Listed below are the maximum atomic spin moment and maximum gap near the Fermi level of 9 point defects in crystals that contain antimony, as calculated with r2SCAN in VASP.

| crystal | crystal structure | defect | max. spin moment of an atom (μB) | max. gap near the Fermi level (eV) |
|---|---|---|---|---|
| BiSbTeSe2 | – | Si-doped, sheet, cell of 35 atoms | 0.2 | 0.3 |
| ZrHf2Ni4Sb4 | I-42m | Co-doped, cell of 44 atoms | 1.1 | 0.5 |
| MnSbS2Br | C2/m | 16.7% Cr | 4.5 | 0.6 |
| Ba2BiSbCl2O4 | Amm2 | Bi-on-Ba antisite (site 2 of 2), cell of 30 atoms | 0.3 | 2.3 |
| MnSbSe2I | C2/m | Mn-on-Sb antisite, cell of 30 atoms | 4.5 | 1.0 |
| K2Al2Sb2O7 | P-3m1 | Pb-doped, cell of 26 atoms | 0.2 | 3.0 |
| MnSb2F12 | – | 16.7% Sn, sheet | 4.6 | 3.0 |
| CdSbS2Br | C2/m | 16.7% Se | 0.1 | 1.8 |
| Sb4Te3Se3 | – | Pb-doped, sheet, cell of 20 atoms | 0.1 | 0.7 |

No clear connection between maximum gap near the Fermi level and maximum atomic spin moment can be seen in these data. Of the entries, 3 contain selenium. Their mean maximum gap near the Fermi level is 0.7 eV, while the remaining crystals average 1.9 eV.